## Density of states near the Fermi level and work function of films that contain indium

Listed are 6 films that contain indium with their density of states near the Fermi level and work function, as calculated with PBE+D3(BJ) in VASP. The underlying structures come from a prior relaxation with PBE.

```json
[
  {"crystal": "LaIn3(111)", "crystal structure": "Cu3Au type", "film": "13.9 Å", "DOS within 0.2 eV of the Fermi level (states/eV per atom)": 0.571, "work function (eV)": 3.6},
  {"crystal": "GaInP2(11-20)", "crystal structure": "R-3m", "film": "7.6 Å", "DOS within 0.2 eV of the Fermi level (states/eV per atom)": 0.293, "work function (eV)": 4.8},
  {"crystal": "LiIn2(0001)", "crystal structure": "CdI2 type", "film": "21.7 Å", "DOS within 0.2 eV of the Fermi level (states/eV per atom)": 0.411, "work function (eV)": 4.2},
  {"crystal": "Al2In(10-10)", "crystal structure": "CdI2 type", "film": "13.3 Å", "DOS within 0.2 eV of the Fermi level (states/eV per atom)": 0.445, "work function (eV)": 3.9},
  {"crystal": "InBP2(11-20)", "crystal structure": "P3m1", "film": "5.5 Å", "DOS within 0.2 eV of the Fermi level (states/eV per atom)": 0.307, "work function (eV)": 4.9},
  {"crystal": "InAu3(100)", "crystal structure": "Pmmn", "film": "9.6 Å", "DOS within 0.2 eV of the Fermi level (states/eV per atom)": 0.437, "work function (eV)": 4.8}
]
```

Of the crystals listed, LaIn3(111) has the highest density of states near the Fermi level (0.571 states/eV per atom) and GaInP2(11-20) the lowest density of states near the Fermi level (0.293 states/eV per atom). The work function and the density of states near the Fermi level largely run against each other: a larger work function usually comes with a lower density of states near the Fermi level. One exception is InBP2(11-20) compared with GaInP2(11-20): its work function is larger (4.9 eV against 4.8 eV), but its density of states near the Fermi level is higher (0.307 states/eV per atom against 0.293 states/eV per atom).